For 19 films that contain phosphorus I have put together the surface energy and mean nearest-neighbour distance below. None of these numbers are measured. They come from MACE-MPA-0 calculations run in MACE.

| crystal | crystal structure | film | surface energy (J/m²) | mean nearest-neighbour distance (Å) |
|---|---|---|---|---|
| B3P2N(100) | Imm2 | 4.5 Å | 1.153 | 1.66 |
| WP(11-20) | WC type | 11.2 Å | 2.193 | 2.43 |
| Al2GaAs2P(010) | Imm2 | 5.9 Å | 0.666 | 2.40 |
| Al3Ga2P5(010) | Cm | 5.8 Å | 0.793 | 2.33 |
| Al5As4P(11-20) | R3m | 6.0 Å | 0.666 | 2.41 |
| Ga3InSb2AsP(010) | Cm | 4.2 Å | 0.391 | 2.47 |
| BaCaGa4P4(11-20) | P-3m1 | 7.9 Å | 0.649 | 2.48 |
| ScP(001) | rock salt | 15.9 Å | 0.857 | 2.63 |
| BaP2C(10-10) | R-3m | 4.5 Å | 0.219 | 2.02 |
| AlInP2(010) | Cm | 10.0 Å | 0.645 | 2.41 |
| GaAlP2(11-20) | P3m1 | 5.8 Å | 0.726 | 2.33 |
| AgPS3(110) | C2/m | 11.3 Å | 0.040 | 2.14 |
| Cr2WP3(11-20) | P-6m2 | 4.7 Å | 2.068 | 2.32 |
| Mg2PCl(11-20) | P-6m2 | 4.5 Å | 0.280 | 2.48 |
| NbP(110) | I4_1md | 3.5 Å | 1.798 | 2.48 |
| CuP2(001) | P2_1/c | 13.7 Å | 0.885 | 2.21 |
| Mo2AsP(100) | Pmn2_1 | 8.3 Å | 1.801 | 2.43 |
| LuNi4P2(001) | P4_2/mnm | 7.1 Å | 1.807 | 2.31 |
| WP2(100) | C2/m | 11.2 Å | 1.613 | 2.41 |

Knowing the surface energy of a crystal here tells you little about its mean nearest-neighbour distance. Among the 3 crystals that contain tungsten, the surface energy averages 1.958 J/m², while the other crystals average 0.836 J/m².